Notes on distance to the site's neighbours and change in volume per atom in point defects in crystals that contain selenium

Calculated distance to the site's neighbours and change in volume per atom for 10 point defects in crystals that contain selenium (vdW-DF3-opt1, Quantum ESPRESSO).

| crystal | crystal structure | defect | mean distance to neighbours (Å) | change in volume (%) |
|---|---|---|---|---|
| BeSe | zinc blende | 12.5% I | 2.609 | 4.39 |
| Ga2TeSe2 | I4_1md | Sn-doped, cell of 40 atoms | 2.800 | 0.82 |
| MgSe | wurtzite | 6.25% S | 2.467 | -0.94 |
| Bi2SeO2 | I4/mmm | In-doped, cell of 25 atoms | 2.250 | -1.24 |
| TiSe2 | CdI2 type | Mg-doped, cell of 27 atoms | 2.642 | 0.93 |
| TiSe5 | Cmcm | 10% Bi | 2.930 | 1.54 |
| SrCuSeF | P4/nmm | S-doped, cell of 32 atoms | 2.377 | -0.86 |
| ZnCd6Se3S4 | R3m | As-doped, cell of 42 atoms | 2.578 | 0.53 |
| ZnHg3Se2S2 | Pmm2 | As-doped, cell of 32 atoms | 2.512 | -0.33 |
| MgCu2SiSe4 | Pmn2_1 | Ge-doped, cell of 32 atoms | 2.406 | 0.76 |

Range of distance to the site's neighbours: from 2.250 Å for In-doped Bi2SeO2 up to 2.930 Å for TiSe5 with 10% Bi. Most crystals with a larger change in volume per atom have a larger distance to the site's neighbours too, but the trend is not strict. BeSe with 12.5% I goes against this: its change in volume per atom is larger than that of Sn-doped Ga2TeSe2 (4.39 % against 0.82 %), yet its distance to the site's neighbours of 2.609 Å is smaller than the 2.800 Å of Sn-doped Ga2TeSe2.